Using VASP with LAK, the band gap, mean nearest-neighbour distance and density were calculated for 12 crystals of space group P6_3mc, and the table below presents them side by side. The mean atomic mass given in the table is not a result of the calculations but follows directly from the chemical formula.

| crystal | band gap (eV) | mean nearest-neighbour distance (Å) | mean atomic mass (u) | density (g/cm³) |
|---|---|---|---|---|
| ZnS | 3.0 | 2.362 | 48.72 | 3.98 |
| MgS | 4.6 | 2.450 | 28.18 | 2.07 |
| Ga4SbP3 | 1.1 | 2.434 | 61.70 | 4.43 |
| CsSnP | 0.9 | 2.970 | 94.20 | 4.41 |
| CdS | 1.8 | 2.586 | 72.23 | 4.50 |
| SnC | 1.2 | 2.209 | 65.36 | 6.53 |
| KSnP | 1.3 | 2.852 | 62.93 | 3.43 |
| LiBeSb | 1.2 | 2.566 | 45.90 | 4.37 |
| CuTeCN | 1.5 | 1.586 | 54.29 | 3.67 |
| TiSiC2 | 1.6 | 1.938 | 24.99 | 3.47 |
| CuCSN | 2.3 | 1.480 | 30.41 | 2.85 |
| Ga4SbAs3 | 0.5 | 2.531 | 78.18 | 5.08 |

- The two ends of the table in band gap are MgS, with 4.6 eV, and Ga4SbAs3, with 0.5 eV, the former having the largest band gap and the latter the smallest band gap.
- If we order the crystals by band gap, we see that those with a larger band gap mostly have a lower mean atomic mass, though not in every case.
- A counterexample is provided by CdS, whose band gap of 1.8 eV is larger than the 1.2 eV of LiBeSb, while its mean atomic mass (72.23 u) is nevertheless higher than the 45.90 u of LiBeSb.
- Grouping the table in two, the 4 crystals that contain sulfur reach a mean band gap of 2.9 eV, and the other crystals one of 1.2 eV.